## Table of formation energy and volume per atom for crystals of space group Pm that contain germanium

Using VASP and PBEsol, the formation energy and volume per atom were calculated for 14 crystals of space group Pm that contain germanium, as listed in the table below.

```
crystal        formation energy (eV/atom)  volume per atom (Å³)
SiGeSnPb                             0.25                  29.0
Si2Ge11Sn3                           0.06                  24.5
Si3GeSn2P8                           0.04                  23.7
Si2Ge                                0.29                  19.8
CuAg5Ge2                             0.07                  16.1
TiTaSiGe                            -0.53                  15.3
Hf3Si5Ge4C4                         -0.03                  14.7
Ti4Ni4Si2GeSn                       -0.72                  13.8
Ge2SnN4                             -0.03                  13.6
CoCuSiGe                            -0.23                  12.9
CoNi3SiGe3                          -0.43                  12.7
Co3PdSi3Ge                          -0.54                  12.5
Co8Si3Ge                            -0.46                  10.5
HfSiGe2O8                           -2.43                   9.7
```

- Si2Ge has the highest formation energy in the table, at 0.29 eV/atom, and HfSiGe2O8 the lowest, at -2.43 eV/atom.
- As a rule, the volume per atom and the formation energy go up together here, though not in every case.
- It does not hold for TiTaSiGe and Ge2SnN4. Here the crystal with the larger volume per atom, TiTaSiGe (15.3 Å³ against 13.6 Å³), is also the one whose formation energy is lower (-0.53 eV/atom against -0.03 eV/atom).